This table gives calculated values of the effective electron masses for 13 crystals of space group R3. The calculations used PBEsol as implemented in Quantum ESPRESSO 7.5. The mean atomic mass follows from the formula alone and does not come from the calculations.

```
crystal     electron mass (mₑ)  mean atomic mass (u)
MgCdSn2O6                0.226                    47
ScIn3O6                  0.269                    49
ScGa3O6                  0.317                    35
ZrCdAu6S6                0.339                   113
LaScIn2O6                0.344                    51
Li2TaNbSe6               0.381                    76
NaLiBi2O6                0.518                    54
LaY3O6                   0.539                    50
HfZnGeSnO6               0.600                    53
La3ScO6                  0.760                    56
CsCdP3O6                 0.877                    39
Nb2SnO6                  4.577                    45
Ca2VBO6                  4.585                    24
```

Knowing the effective electron mass of a crystal in this table says little about its mean atomic mass.